Results for sheets that contain tungsten: mean nearest-neighbour distance, interlayer binding energy and layer spacing

The table below lists the mean nearest-neighbour distance, interlayer binding energy and layer spacing of 6 sheets that contain tungsten, calculated with rev-vdW-DF2 in VASP.

```
crystal,form,mean nearest-neighbour distance (Å),binding energy of the two layers (J/m²),layer spacing (Å)
WTeS,"turned 180°, S over Te",2.533,0.250,7.22
WTeSe,"turned 180°, Te over W",2.615,0.377,6.80
WS2,"parallel, S over a hollow",2.416,0.359,6.21
WTe2,"parallel, Te over Te",2.735,0.221,7.83
WO2,"turned 180°, O over W",2.051,0.297,5.06
WSe2,"turned 180°, Se over a hollow",2.545,0.319,6.66
```

- Of the crystals listed, WTe2 has the largest layer spacing (7.83 Å) and WO2 the smallest (5.06 Å).
- There is a broad tendency for a larger mean nearest-neighbour distance to go with a larger layer spacing.
- For WTeSe and WTeS the pattern is reversed: WTeSe has the larger mean nearest-neighbour distance (2.615 Å vs 2.533 Å) but the smaller layer spacing (6.80 Å vs 7.22 Å).
- The mean layer spacing is 7.28 Å among the 3 crystals that contain tellurium and 5.98 Å among the rest.